Below you will find band gaps of 8 crystals of the NiAs type. The numbers come from r2SCAN+SOC calculations run in VASP. Structural relaxation was done separately and earlier, with r2SCAN. The average atomic mass needs no calculation of this kind, since the formula fixes it.

```
crystal,band gap (eV),mean atomic mass (u)
MgO,5.367,20.2
MgS,4.030,28.2
MgSe,2.970,51.6
MgTe,1.120,76.0
PtTe,0.000,161.3
FeTe,0.000,91.7
BAs,0.000,42.9
NiAs,0.000,66.8
```

- The band gap drops steadily through MgO 5.367 eV, MgS 4.030 eV, MgSe 2.970 eV, MgTe 1.120 eV, as one element moves down its group.
- Sorting by mean atomic mass mostly sorts by band gap in reverse: crystals with a higher mean atomic mass generally show a smaller band gap.
- Compare MgTe with BAs: MgTe has the higher mean atomic mass, 76.0 u against 42.9 u, and still its band gap is larger, 1.120 eV against 0.000 eV.
- Taking the 4 crystals that contain magnesium as one group, their mean band gap is 3.372 eV, while the rest of the table averages 0.000 eV.